For 9 crystals that contain fluorine, the density, band gap and mean nearest-neighbour distance were calculated at the TM level using VASP. The results are collected in the following table. Note on the columns: the mean atomic mass is obtained from the formula, not from the calculations.

```json
[
  {"crystal": "RePbF6 (R-3m)", "density (g/cm³)": 7.71, "mean atomic mass (u)": 63.4, "band gap (eV)": 1.569, "mean nearest-neighbour distance (Å)": 2.06},
  {"crystal": "BaReF6 (R-3m)", "density (g/cm³)": 6.20, "mean atomic mass (u)": 54.7, "band gap (eV)": 1.892, "mean nearest-neighbour distance (Å)": 2.07},
  {"crystal": "SrReF6 (R-3m)", "density (g/cm³)": 6.02, "mean atomic mass (u)": 48.5, "band gap (eV)": 1.904, "mean nearest-neighbour distance (Å)": 2.06},
  {"crystal": "CaReF6 (R-3m)", "density (g/cm³)": 5.64, "mean atomic mass (u)": 42.5, "band gap (eV)": 1.830, "mean nearest-neighbour distance (Å)": 2.04},
  {"crystal": "CaF2 (fluorite)", "density (g/cm³)": 3.21, "mean atomic mass (u)": 26.0, "band gap (eV)": 6.890, "mean nearest-neighbour distance (Å)": 2.36},
  {"crystal": "MgF2 (rutile)", "density (g/cm³)": 3.21, "mean atomic mass (u)": 20.8, "band gap (eV)": 7.050, "mean nearest-neighbour distance (Å)": 1.97},
  {"crystal": "Ca4H3F5 (P-43m)", "density (g/cm³)": 2.68, "mean atomic mass (u)": 21.5, "band gap (eV)": 4.802, "mean nearest-neighbour distance (Å)": 2.35},
  {"crystal": "CaHF (half-Heusler)", "density (g/cm³)": 2.50, "mean atomic mass (u)": 20.0, "band gap (eV)": 4.605, "mean nearest-neighbour distance (Å)": 2.35},
  {"crystal": "Ca4H7F (P-43m)", "density (g/cm³)": 1.97, "mean atomic mass (u)": 15.5, "band gap (eV)": 1.149, "mean nearest-neighbour distance (Å)": 2.34}
]
```

The density and the mean atomic mass tend to rise together: where the density is higher, the mean atomic mass is usually higher too. Compare MgF2 and Ca4H3F5: the density is 3.21 g/cm³ for MgF2 and 2.68 g/cm³ for Ca4H3F5, so MgF2 has the higher density. Its mean atomic mass, however, is lower: 20.8 u against 21.5 u. Ca4H3F5 is less dense than MgF2 even though its atoms are heavier. The reason is the volume per atom, 13.35 Å³ for Ca4H3F5 and 10.75 Å³ for MgF2. Since density is mass over volume per atom, the larger volume decides the comparison.